The following table gives the maximum zone-centre phonon frequency without LO shift, c-axis product of resistivity and mean free path and minimum optical phonon frequency of 8 crystals that contain magnesium, as calculated in VASP with PBEsol. No calculation was needed for the mean atomic mass, since it follows from the formula.

| crystal | max. phonon at Γ, no LO shift (cm⁻¹) | c-axis product of resistivity and mean free path (×10⁻¹⁶ Ω m²) | mean atomic mass (u) | min. optical phonon at Γ (cm⁻¹) |
|---|---|---|---|---|
| Mg2Ni3N (R-3m) | 428 | 8.686 | 39.78 | −312 |
| Mg2Ni3B (R-3m) | 420 | 7.265 | 39.25 | 126 |
| MgRu (WC type) | 329 | 9.651 | 62.69 | 157 |
| MgZr3 (I4/mmm) | 270 | 29.838 | 74.49 | 110 |
| MgSb2 (I4/mcm) | 270 | 9.399 | 89.27 | −41 |
| Y3Mg2Al (P-3m1) | 242 | 16.871 | 57.05 | 94 |
| Y3Mg2Zn (P-3m1) | 241 | 17.872 | 63.45 | 67 |
| MgAuSn (P6_3mc) | 218 | 15.720 | 113.33 | 44 |

The largest c-axis product of resistivity and mean free path in the table belongs to MgZr3 (29.838 ×10⁻¹⁶ Ω m²), and the smallest belongs to Mg2Ni3B (7.265 ×10⁻¹⁶ Ω m²). The c-axis product of resistivity and mean free path and the maximum zone-centre phonon frequency without LO shift mostly move in opposite directions. A crystal with a larger c-axis product of resistivity and mean free path usually has a lower maximum zone-centre phonon frequency without LO shift. Compare MgZr3 and MgAuSn: the c-axis product of resistivity and mean free path is larger for MgZr3 (29.838 ×10⁻¹⁶ Ω m² as opposed to 15.720 ×10⁻¹⁶ Ω m²), yet the maximum zone-centre phonon frequency without LO shift of MgZr3 is higher, at 270 cm⁻¹ against 218 cm⁻¹. For reading the phonon table: a negative frequency is an imaginary one, and its presence means that this form of the structure is not stable.